Electron affinity and ionisation energy for a set of films that contain arsenic

For 15 films that contain arsenic, we calculated the electron affinity and ionisation energy with HSE06@PBE, using GPAW. The results are collected in the table below. The crystal structures were relaxed beforehand with PBEsol, a different method from the one used for these values.

\begin{tabular}{lrrrr}
\hline
crystal & crystal structure & film & electron affinity (eV) & ionisation energy (eV) \\
\hline
AlGa2AsP2(100) & I-4m2 & 5.9 Å & 4.811 & 5.70 \\
LiAsSe2(110) & C2/m & 5.4 Å & 4.688 & 5.34 \\
Ir2SbAsS2(001) & P2\_1 & 11.8 Å & 4.385 & 5.39 \\
AlGa2In3As3P3(010) & Cm & 12.2 Å & 3.761 & 5.38 \\
MgCd2AsP(11-20) & P3m1 & 6.3 Å & 4.749 & 5.28 \\
AlGaInAs3(100) & Imm2 & 10.3 Å & 4.043 & 5.31 \\
AlIn2As3(010) & Imm2 & 12.6 Å & 3.723 & 5.30 \\
InAs(110) & – & 9 Å, As at the surface & 3.821 & 5.22 \\
In2AsN(110) & – & 9 Å, N at the surface & 5.149 & 5.23 \\
Mg2As2O7(110) & C2/m & 5.1 Å & 3.750 & 9.07 \\
Al3AsP2(11-20) & P3m1 & 5.9 Å & 4.922 & 5.94 \\
AlGa3In2As6(10-10) & P31m & 18.4 Å & 3.877 & 5.21 \\
Ga5AsP4(010) & Cm & 7.8 Å & 3.857 & 5.72 \\
CdAs2O6(11-20) & P-31m & 9.8 Å & 5.765 & 8.90 \\
Al2GaIn2As5(010) & Cm & 8.3 Å & 3.721 & 5.50 \\
\hline
\end{tabular}

Mg2As2O7(110) has the highest ionisation energy in the table, 9.07 eV, and AlGa3In2As6(10-10) the lowest, 5.21 eV. In this table, the ionisation energy and the electron affinity show no clear relation. The ionisation energy barely separates AlIn2As3(010) and In2AsN(110), at 5.30 eV and 5.23 eV. The electron affinity does: 3.723 eV against 5.149 eV. For the 7 entries that contain indium, the ionisation energy averages 5.31 eV. The remaining entries average 6.42 eV.